**Crystals that contain titanium: Fermi velocity and density of states near the Fermi level**

Logged here are 17 crystals that contain titanium with their Fermi velocity and density of states near the Fermi level, computed at the PBEsol level using ABINIT 10.8.3. These runs used structures relaxed previously with PBE. The column of mean atomic mass comes from the chemical formula, not from the calculations.

```
crystal     structure  mean Fermi velocity (×10⁵ m/s)  DOS within 0.2 eV of the Fermi level (states/eV per atom)  mean atomic mass (u)
Ti3Ag      Cu3Au type                             1.6                                                      1.861                 62.87
TiFeSb   half-Heusler                             1.7                                                      1.845                 75.16
Ti3Nb      Cu3Au type                             3.4                                                      1.605                 59.13
TiFeP    half-Heusler                             1.9                                                      1.605                 44.90
Ti3Nb            Amm2                             2.7                                                      1.577                 59.13
TiCo        CsCl type                             3.0                                                      1.445                 53.40
TiMo             Cmmm                             4.4                                                      1.214                 71.91
TiFeSn   half-Heusler                             2.0                                                      1.132                 74.14
TiW2             Fmmm                             4.5                                                      1.015                138.52
TiAlRu2       Heusler                             3.3                                                      0.905                 69.25
TiNbSi2        P4/mmm                             3.7                                                      0.634                 49.24
TiVC2            R-3m                             4.1                                                      0.419                 30.71
Ti2O        CdI2 type                             3.7                                                      0.371                 37.24
TiNbB2         P4/mmm                             6.6                                                      0.358                 40.60
TiMoN2          P-6m2                             2.0                                                      0.337                 42.96
ZrTiC2         P4/mmm                             5.0                                                      0.160                 40.78
HfTiC2         P4/mmm                             5.3                                                      0.152                 62.59
```

For Fermi velocity, the extremes are TiNbB2 at 6.6 ×10⁵ m/s and Ti3Ag at 1.6 ×10⁵ m/s, the former being the highest and the latter the lowest in the set. By and large, the Fermi velocity falls as the density of states near the Fermi level rises. Crystals whose density of states near the Fermi level is higher tend to have a Fermi velocity that is lower. Compare TiMo and TiMoN2. Although TiMo has the higher density of states near the Fermi level (1.214 states/eV per atom, with 0.337 states/eV per atom for TiMoN2), its Fermi velocity is higher, at 4.4 ×10⁵ m/s against 2.0 ×10⁵ m/s. A further case: Ti3Nb (Cu3Au type) has a higher density of states near the Fermi level than TiFeSn (1.605 states/eV per atom as opposed to 1.132 states/eV per atom), and yet the Fermi velocity of Ti3Nb (Cu3Au type), 3.4 ×10⁵ m/s, is higher than that of TiFeSn, 2.0 ×10⁵ m/s. The 3 crystals that contain iron have a mean Fermi velocity of 1.9 ×10⁵ m/s, against 3.8 ×10⁵ m/s for the others.